## Elastic constant C44 and elastic constant C12 of crystals that contain oxygen

The table lists the elastic constant C44 and elastic constant C12 of 11 crystals that contain oxygen, calculated with AM05 in SIESTA.

| crystal | structure | C44 (GPa) | C12 (GPa) |
|---|---|---|---|
| Ba3GeO | Pm-3m | 25 | 20.7 |
| BaO | rock salt | 38 | 44.3 |
| SrO | rock salt | 59 | 47.4 |
| PbO | rock salt | 32 | 54.7 |
| CaO | rock salt | 80 | 58.0 |
| Cu3AgO2 | R-3m | 3 | 72.3 |
| MgCdO2 | P3m1 | 27 | 82.8 |
| MgIn2O4 | spinel | 69 | 102.7 |
| MgZnO2 | P3m1 | 45 | 118.1 |
| TiSiO4 | I-4m2 | 82 | 120.0 |
| As2O3 | P-3m1 | 13 | 138.4 |

The highest elastic constant C12 was found for As2O3, at 138.4 GPa. The lowest elastic constant C12 belonged to Ba3GeO, at 20.7 GPa. The elastic constant C44 showed no clear dependence on elastic constant C12 across the table. For CaO 58.0 GPa, SrO 47.4 GPa, BaO 44.3 GPa, in which one element moved down its group, the elastic constant C12 went down at every step.